# Computed minimum direct gaps across crystals of space group P6_3mc

For 6 crystals of space group P6_3mc we calculated the minimum direct gaps with r2SCAN in GPAW 26.7.0, and the results are in the table below. The crystal structures had been relaxed with LDA before these calculations. Keep in mind that the mean atomic mass is worked out from the formula alone.

| crystal | mean atomic mass (u) | minimum direct gap (eV) |
|---|---|---|
| TiGeC2 | 36 | 1.6 |
| TiSiC2 | 25 | 1.5 |
| NaMgP | 26 | 1.4 |
| K5AuAsP | 62 | 1.1 |
| ZrTiC2 | 41 | 0.8 |
| HfTiC2 | 63 | 0.8 |

On the whole, the minimum direct gap and the mean atomic mass move in opposite directions: a larger minimum direct gap tends to come with a lower mean atomic mass. The trend breaks for TiGeC2 and TiSiC2. TiGeC2 has a minimum direct gap of 1.6 eV and TiSiC2 one of 1.5 eV, yet the mean atomic mass is 36 u for TiGeC2 and 25 u for TiSiC2, so higher for TiGeC2.